## A look at elastic constant C44 and band gap across crystals of space group I-4m2

Below you'll find the elastic constant C44 and band gap of 10 crystals of space group I-4m2. Everything was calculated in the unnamed code at the PBE level.

```
crystal	C44 (GPa)	band gap (eV)
ZrNiRuSi2	90	0.00
Al3As2P	54	1.50
Si4Ge5Sn	58	0.28
GdPdRuSi2	86	0.00
LuNbSi2O8	90	2.71
Ga3BiAs2	34	0.00
Si9Sn	65	0.30
CsGaF4	3	5.62
GePb2	16	0.00
Ga2In3P5	48	0.67
```

If you split off the 5 crystals that contain silicon, their average elastic constant C44 is 78 GPa, compared with 31 GPa for the others. There's no obvious trend connecting elastic constant C44 with band gap in these data.